## A survey of volumes per atom in crystals of space group P4/mbm

Using VASP with PBE, the volumes per atom were calculated for 16 crystals of space group P4/mbm, and the results are gathered in the table. The mean atomic mass in the table requires no calculation, since it follows from the formula.

| crystal | mean atomic mass (u) | volume per atom (Å³) |
|---|---|---|
| Cd3O | 88 | 18.3 |
| LiAlH3 | 7 | 9.8 |
| Al3Ni2 | 40 | 13.3 |
| B3F2 | 14 | 9.7 |
| Zr2OF2 | 47 | 15.5 |
| Zr3S2 | 68 | 17.8 |
| SiGe2N2 | 40 | 14.4 |
| HfBr2F2 | 75 | 17.6 |
| Sb2Se3 | 96 | 24.8 |
| Si | 28 | 17.2 |
| MoN2 | 41 | 8.6 |
| Si2As | 44 | 18.8 |
| AlH3 | 8 | 9.5 |
| NaPtI3 | 120 | 33.2 |
| KTaS3 | 63 | 22.7 |
| BBr3 | 63 | 24.9 |

The largest volume per atom in the table belongs to NaPtI3 (33.2 Å³), and the smallest to MoN2 (8.6 Å³). The mean atomic mass and the volume per atom tend to rise together, with a higher mean atomic mass generally accompanied by a larger volume per atom. Not every crystal follows this pattern. Compare Cd3O and BBr3, whose mean atomic mass values are 88 u and 63 u, respectively. Although the mean atomic mass of Cd3O is higher, its volume per atom (18.3 Å³) is smaller than that of BBr3 (24.9 Å³).